### Table of density, mean nearest-neighbour distance and lattice thermal conductivity at 300 K for crystals that contain aluminium

Below are 6 crystals that contain aluminium. Their density, mean nearest-neighbour distance and lattice thermal conductivity at 300 K were computed at the PET-MAD-S 1.6 level with UPET. The mean atomic masses require no calculation. They are taken from the formulas.

| crystal | density (g/cm³) | mean atomic mass (u) | mean nearest-neighbour distance (Å) | lattice thermal conductivity at 300 K (W/(m K)) |
|---|---|---|---|---|
| AlB3N4 (P-43m) | 3.438 | 14 | 1.64 | 150.09 |
| Al2BAs3 (P3m1) | 4.034 | 48 | 2.27 | 47.94 |
| AlGa3P4 (Amm2) | 3.679 | 45 | 2.36 | 45.58 |
| Al2SbP (P3m1) | 3.456 | 52 | 2.46 | 31.28 |
| Al3SbP2 (Imm2) | 3.159 | 44 | 2.42 | 31.22 |
| AlGa2InAs4 (P3m1) | 4.977 | 73 | 2.48 | 20.89 |

Compare any two crystals in the table. In most cases, the one with the larger mean nearest-neighbour distance has the lower lattice thermal conductivity at 300 K. An exception to the trend: Al2SbP has a larger mean nearest-neighbour distance than Al3SbP2 (2.46 Å against 2.42 Å), but a higher lattice thermal conductivity at 300 K (31.28 W/(m K) against 31.22 W/(m K)). Look at the column for the mean nearest-neighbour distance. Its largest entry, 2.48 Å, is that of AlGa2InAs4. Its smallest entry, 1.64 Å, is that of AlB3N4.